Computed volume per atom, formation energy and lattice parameter c across crystals of space group P2/m that contain tellurium

For 8 crystals of space group P2/m that contain tellurium we calculated the volume per atom, formation energy and lattice parameter c with rev-vdW-DF2 in CP2K 2026.2, and the results are in the table below. The mean atomic mass column is taken from the formula rather than from the calculations.

```
crystal	volume per atom (Å³)	formation energy (eV/atom)	mean atomic mass (u)	c (Å)
ZrHfTe2Se2	28.44	-1.19	113.8	6.68
Sc4Te3Se3	27.17	-1.45	80.0	10.06
PtWTe4	27.41	0.05	148.2	7.12
WSnTe4	30.58	-0.01	135.5	7.67
HfMoTe2Se2	25.60	-0.64	114.6	6.70
HfPtTe2Se2	26.17	-0.67	131.1	6.43
HfPdTe4	29.24	-0.57	132.6	6.82
HfPtTe4	29.49	-0.48	147.3	6.76
```

There is a rough trend that the mean atomic mass is higher where the formation energy is higher. WSnTe4 and HfPtTe4 go the other way. Although the formation energy of WSnTe4 (-0.01 eV/atom) is higher than that of HfPtTe4 (-0.48 eV/atom), the mean atomic mass of WSnTe4 (135.5 u) is lower than that of HfPtTe4 (147.3 u).

The highest formation energy in the table belongs to PtWTe4 (0.05 eV/atom), the lowest formation energy to Sc4Te3Se3 (-1.45 eV/atom). Averaged over the 4 crystals that contain selenium, the formation energy is -0.99 eV/atom. For the rest it is -0.25 eV/atom.